# Minimum direct gap and lattice thermal conductivity at 300 K of crystals that contain titanium

Using PBEsol in the unnamed plane-wave code, we computed the minimum direct gap and lattice thermal conductivity at 300 K of 8 crystals that contain titanium. The table summarizes what came out.

| crystal | structure | minimum direct gap (eV) | lattice thermal conductivity at 300 K (W/(m K)) |
|---|---|---|---|
| ZrTiO4 | Pmc2_1 | 3.12 | 3 |
| CaTi2PbO6 | Pmm2 | 2.71 | 3 |
| BaTi2PbO6 | Pmm2 | 2.16 | 4 |
| HfTi3O8 | C222 | 2.28 | 4 |
| Zr2HfTiO8 | Cmm2 | 2.68 | 6 |
| Ba3TiSn2O9 | P-3m1 | 2.96 | 6 |
| ZrTiSi2O8 | Immm | 1.31 | 8 |
| ZrTiGe2O8 | Immm | 1.42 | 9 |

The largest minimum direct gap in the table belongs to ZrTiO4, and the smallest minimum direct gap belongs to ZrTiSi2O8. Sorting by minimum direct gap and by lattice thermal conductivity at 300 K gives broadly opposite orders, since crystals with a larger minimum direct gap tend to have a lower lattice thermal conductivity at 300 K. Zr2HfTiO8 and BaTi2PbO6 go against this tendency. The minimum direct gap of Zr2HfTiO8 (2.68 eV) is larger than that of BaTi2PbO6 (2.16 eV), yet its lattice thermal conductivity at 300 K (6 W/(m K)) is higher than the lattice thermal conductivity at 300 K of BaTi2PbO6 (4 W/(m K)). A second exception is Ba3TiSn2O9, which has a larger minimum direct gap than HfTi3O8 (2.96 eV against 2.28 eV), yet its lattice thermal conductivity at 300 K is higher than that of HfTi3O8 (6 W/(m K) against 4 W/(m K)). Although the minimum direct gap of CaTi2PbO6 (2.71 eV) almost matches that of Zr2HfTiO8 (2.68 eV), the lattice thermal conductivity at 300 K does not: 3 W/(m K) against 6 W/(m K).